Below you'll find mean nearest-neighbour distance, surface energy and work function for 11 films with (110) faces. These are calculated values (LDA, run in Quantum ESPRESSO).

| crystal | crystal structure | film | mean nearest-neighbour distance (Å) | surface energy (J/m²) | work function (eV) |
|---|---|---|---|---|---|
| ZrHfC2(110) | P4/mmm | 4.6 Å | 2.1831 | 2.119 | 3.29 |
| SrMgScCd(110) | P4mm | 7.8 Å | 3.0065 | 0.820 | 3.29 |
| HfC(110) | rock salt | 6.5 Å | 2.1448 | 3.989 | 3.62 |
| ScSb(110) | rock salt | 10.2 Å | 2.8305 | 1.306 | 4.47 |
| Al2Ru(110) | antifluorite | 8.2 Å | 2.4569 | 1.767 | 4.62 |
| MnGa(110) | P4/mmm | 5.6 Å | 2.5276 | 1.923 | 4.70 |
| WAs(110) | I4_1md | 5.9 Å | 2.5008 | 1.614 | 4.74 |
| Ag(110) | fcc | 4.2 Å | 2.7355 | 1.390 | 4.76 |
| AlRu(110) | CsCl type | 10.5 Å | 2.5446 | 2.639 | 5.00 |
| Fe2CoCu(110) | Pmmm | 6.0 Å | 2.3912 | 2.638 | 5.34 |
| CuPt(110) | P4mm | 3.9 Å | 2.4756 | 2.385 | 5.80 |

- Going up in mean nearest-neighbour distance, the surface energy mostly goes down: a larger mean nearest-neighbour distance tends to come with a lower surface energy.
- It doesn't hold for AlRu(110) and Al2Ru(110). With 2.5446 Å against 2.4569 Å, AlRu(110) has the larger mean nearest-neighbour distance of the two, yet its surface energy (2.639 J/m²) is higher than that of Al2Ru(110) (1.767 J/m²).
- The mean nearest-neighbour distance ranges from 2.1448 Å for HfC(110) up to 3.0065 Å for SrMgScCd(110).